### Crystals of space group P4/nmm: densities of states near the Fermi level

Below are the densities of states near the Fermi level of 10 crystals of space group P4/nmm. They were calculated with PBEsol. The program was FLEUR MaX-R8.1. All structures had already been relaxed with r2SCAN. This is a different method from the one used for the values. The formula of each crystal gives its mean atomic mass. No calculation is involved in that value.

| crystal | mean atomic mass (u) | DOS within 0.2 eV of the Fermi level (states/eV per atom) |
|---|---|---|
| TaAu | 189.0 | 1.0 |
| TaAg | 144.4 | 0.8 |
| VAu | 124.0 | 1.1 |
| TaCu | 122.2 | 0.9 |
| ScHfSb | 115.1 | 0.8 |
| TaNbN | 96.0 | 0.6 |
| ScHfAl | 83.5 | 0.9 |
| Cu2Sn | 81.9 | 0.3 |
| TaAlN | 74.0 | 0.4 |
| TiAlN2 | 25.7 | 0.2 |

The highest density of states near the Fermi level belongs to VAu. The lowest density of states near the Fermi level belongs to TiAlN2. Crystals with a higher density of states near the Fermi level mostly have a higher mean atomic mass as well. TaCu and TaAg go against this tendency. The density of states near the Fermi level of TaCu is higher, at 0.9 states/eV per atom against 0.8 states/eV per atom. Yet its mean atomic mass is lower, at 122.2 u against 144.4 u.